### Worked example: density, formation energy and density of states near the Fermi level of crystals that contain zirconium

The density, formation energy and density of states near the Fermi level of 10 crystals that contain zirconium appear in the table that follows. They come from calculations with PBEsol, carried out in the unnamed code. The mean atomic mass is simply worked out from the formula, and so stands apart from the calculated values. These calculations say nothing about whether each crystal can be made, and a number of them exist only on paper.

| crystal | structure | density (g/cm³) | formation energy (eV/atom) | DOS within 0.2 eV of the Fermi level (states/eV per atom) | mean atomic mass (u) |
|---|---|---|---|---|---|
| ZrB2 | P6/mmm | 6.2 | -1.084 | 0.1 | 37.61 |
| Zr3HfN4 | Imm2 | 9.0 | -1.879 | 0.3 | 63.52 |
| ZrTiSi2 | Pmn2_1 | 5.1 | -0.923 | 0.3 | 48.82 |
| ZrNb3C4 | R-3m | 7.6 | -0.721 | 0.3 | 52.25 |
| ZrSi3Ge2C2 | P3m1 | 4.8 | 0.096 | 0.3 | 43.10 |
| ZrNbN2 | P-6m2 | 8.0 | -1.579 | 0.4 | 53.04 |
| ZrNbSn2O6 | R3m | 6.1 | -2.219 | 0.4 | 51.75 |
| ZrHf2TaSi4 | Pmm2 | 9.1 | -0.492 | 0.4 | 92.69 |
| ZrHfCo4Si4 | C2/m | 7.9 | -0.863 | 0.5 | 61.78 |
| ZrTi2WN2 | Amm2 | 8.6 | -1.135 | 0.5 | 66.47 |

Setting the density against the formation energy, we find no consistent pattern in these crystals. Of the crystals listed, 4 contain silicon. Their mean formation energy is -0.545 eV/atom, against -1.436 eV/atom for the others. The formation energy is highest for ZrSi3Ge2C2 (0.096 eV/atom) and lowest for ZrNbSn2O6 (-2.219 eV/atom). Although Zr3HfN4 and ZrHf2TaSi4 share practically the same density (9.0 g/cm³, 9.1 g/cm³), their formation energies of -1.879 eV/atom and -0.492 eV/atom are clearly apart.